Using LDA in SIESTA, we calculated the band gaps of 7 crystals that contain oxygen, and the results are listed below. For the record, PBE was used to relax the crystal structures before these values were calculated. Mean atomic mass needs no calculation of the crystal. It is fixed by the formula.

```
crystal,structure,mean atomic mass (u),band gap (eV)
SiO2,Ima2,20,6.45
Al2O3,R-3c,20,5.83
BaCO3,Pnma,39,4.09
Na2O,Pnma,21,1.65
TiNbO4,Cmmm,34,0.00
FeAuSO,Cmme,75,0.00
Nb3CrO8,Immm,38,0.00
```

There is a general tendency for the mean atomic mass to be lower in crystals whose band gap is larger. Exceptions exist. Take BaCO3: its band gap, 4.09 eV, is larger than that of TiNbO4, 0.00 eV. Yet its mean atomic mass, 39 u, is higher than that of TiNbO4, 34 u.